**Selenium vacancies in crystals that contain sulfur: outward shift of the neighbours and gap between filled and empty levels**

Using PBE+D3(BJ) as implemented in VASP 6.6.1, the outward shift of the neighbours and gap between filled and empty levels were computed for 9 selenium vacancies in crystals that contain sulfur. The table summarizes these values.

```
crystal    crystal structure                                                                                defect  mean outward shift of neighbours (Å)  gap between filled and empty levels (eV)
Ga4Se3S                 P3m1  Se vacancy (site 2 of 3), −2.4% biaxial strain in the (0001) plane, cell of 31 atoms                                 -0.25                                       0.5
PtSnSe2S2               P3m1                                           Se vacancy (next to 3 Sn), cell of 23 atoms                                 -0.15                                       0.5
W3MoSe7S                P3m1                                            Se vacancy (site 2 of 7), cell of 35 atoms                                 -0.08                                       0.5
WMoSe2S2               P-6m2                Se vacancy, −1.5% biaxial strain in the (0001) plane, cell of 23 atoms                                 -0.05                                       0.4
Mo2Se3S                P-6m2                                            Se vacancy (site 1 of 3), cell of 35 atoms                                 -0.03                                       0.4
Sn3Se5S                 P3m1                                            Se vacancy (site 1 of 5), cell of 35 atoms                                  0.01                                       0.3
Sn4Se3S5                  Pm                                            Se vacancy (site 1 of 3), cell of 23 atoms                                  0.02                                       0.2
W2Se3S                 P-3m1                                            Se vacancy (site 3 of 3), cell of 35 atoms                                 -0.06                                       0.1
Sn2Se3S                 P3m1                                            Se vacancy (site 2 of 3), cell of 23 atoms                                  0.02                                       0.1
```

In general, the outward shift of the neighbours is smaller where the gap between filled and empty levels is larger, with some exceptions. A case that does not fit is that of the Se vacancy in Sn3Se5S and the Se vacancy in W2Se3S. The gap between filled and empty levels is 0.3 eV for the Se vacancy in Sn3Se5S and 0.1 eV for the Se vacancy in W2Se3S, and the outward shift of the neighbours is 0.01 Å and -0.06 Å, so the crystal with the larger gap between filled and empty levels here has the larger outward shift of the neighbours.